## Crystals that contain carbon, elastic constant C11, formation energy, elastic constant C44 and Young's modulus

Values for elastic constant C11, formation energy, elastic constant C44 and Young's modulus of 9 crystals that contain carbon come from PET-OMat-S+D3(BJ) calculations run in UPET.

\begin{tabular}{lrrrrr}
\hline
crystal & structure & C11 (GPa) & formation energy (eV/atom) & C44 (GPa) & Young's modulus (GPa) \\
\hline
HfSiC2 & P3m1 & 298 & -0.14 & 5.2 & 106 \\
TiSiC2 & R3m & 328 & -0.07 & 26.2 & 173 \\
LiTlC & half-Heusler & 199 & 0.72 & 49.0 & 148 \\
In4SeC2S & I-4 & 110 & 0.15 & 50.7 & 92 \\
TiSi8SnC10 & R3m & 411 & -0.10 & 85.8 & 317 \\
SiSnC2 & P3m1 & 326 & 0.37 & 98.6 & 284 \\
LiGaC & half-Heusler & 331 & 0.03 & 108.8 & 281 \\
Si3SnC4 & P3m1 & 377 & 0.08 & 124.5 & 342 \\
Si3C3N8 & R3 & 512 & -0.28 & 126.5 & 316 \\
\hline
\end{tabular}

The Young's modulus ranges from 92 GPa for In4SeC2S to 342 GPa for Si3SnC4. Crystals with a higher Young's modulus mostly have a higher elastic constant C11 too. An exception: Si3SnC4 has a higher Young's modulus than Si3C3N8 (342 GPa, 316 GPa), and still its elastic constant C11 is lower (377 GPa, 512 GPa). The 3 crystals that contain tin have a mean Young's modulus of 314 GPa, the others 186 GPa.